**Data set: formation energy, density of states near the Fermi level and maximum atomic spin moment of crystals that contain nickel**

Each row holds one of 8 crystals that contain nickel, with its formation energy, density of states near the Fermi level and maximum atomic spin moment as calculated by revPBE in SIESTA.

```
crystal     structure  formation energy (eV/atom)  DOS within 0.2 eV of the Fermi level (states/eV per atom)  max. spin moment of an atom (μB)
FeNiO3            R32                       -0.94                                                        0.6                               3.0
FeNi           P4/mmm                       -0.08                                                        0.7                               2.8
FeNi             R-3m                       -0.01                                                        1.0                               2.7
Ni4HCl           P2/m                        0.23                                                        1.2                               0.6
CoNi3PdPt3      P-4m2                       -0.06                                                        1.2                               2.0
NiPt             R-3m                       -0.07                                                        1.5                               0.8
Ni4N            Pm-3m                        0.08                                                        1.6                               0.7
FeNi        CsCl type                        0.04                                                        1.6                               2.9
```

Ni4HCl shows the smallest maximum atomic spin moment (0.6 μB), while FeNiO3 shows the largest (3.0 μB). As a rule, though not without exceptions, the formation energy is lower where the maximum atomic spin moment is larger. FeNi (CsCl type) breaks the pattern relative to NiPt. Its maximum atomic spin moment is larger (2.9 μB against 0.8 μB), while its formation energy is higher (0.04 eV/atom against -0.07 eV/atom). The 4 crystals that contain iron have a mean maximum atomic spin moment of 2.9 μB. The others average 1.0 μB.